**Calculated band gaps for crystals that contain magnesium**

This table holds the band gaps of 14 crystals that contain magnesium, calculated with RPBE in Quantum ESPRESSO. I did not relax the structures with the method used for these numbers. They were relaxed with PBEsol first. Unlike the other columns, the mean atomic mass follows directly from the formula.

<table>
<tr><th>crystal</th><th>structure</th><th>band gap (eV)</th><th>mean atomic mass (u)</th></tr>
<tr><td>Mg2Sn</td><td>antifluorite</td><td>0.00</td><td>56</td></tr>
<tr><td>Mg2Zn3HgO6</td><td>C2</td><td>0.78</td><td>45</td></tr>
<tr><td>Mg2SnO4</td><td>spinel</td><td>2.24</td><td>33</td></tr>
<tr><td>MgAlInO4</td><td>R3m</td><td>2.83</td><td>33</td></tr>
<tr><td>Mg4CuSe5</td><td>I4/mmm</td><td>0.00</td><td>56</td></tr>
<tr><td>Mg3SbP</td><td>P3m1</td><td>0.75</td><td>45</td></tr>
<tr><td>Mg2P2O7</td><td>C2/m</td><td>5.87</td><td>20</td></tr>
<tr><td>RbLuMg4Sb4</td><td>P2/m</td><td>0.33</td><td>84</td></tr>
<tr><td>NaMgAs</td><td>P4/nmm</td><td>1.20</td><td>41</td></tr>
<tr><td>Mg3Te2Se</td><td>P3m1</td><td>2.05</td><td>68</td></tr>
<tr><td>RbYMg4Sb4</td><td>P2/m</td><td>0.37</td><td>76</td></tr>
<tr><td>NaMgSb</td><td>P4/nmm</td><td>1.08</td><td>56</td></tr>
<tr><td>MgZnO2</td><td>R3m</td><td>1.87</td><td>30</td></tr>
<tr><td>Mg3Zn2O5</td><td>I4/mmm</td><td>2.39</td><td>28</td></tr>
</table>

- As a rule in this table, a larger band gap goes together with a lower mean atomic mass.
- Mg3Te2Se and Mg3SbP go against this. Mg3Te2Se has the larger band gap of the two, 2.05 eV compared with 0.75 eV, but its mean atomic mass, 68 u, is higher than the 45 u of Mg3SbP.
- Likewise, RbYMg4Sb4 does not follow the trend when set against Mg2Sn: with 0.37 eV its band gap is larger than the 0.00 eV of Mg2Sn, and still its mean atomic mass is higher (76 u vs. 56 u).

The band gaps are RPBE values, and these are usually smaller than measured ones. These are calculated results only. They do not show whether all the crystals can be made, and some have never existed except on paper.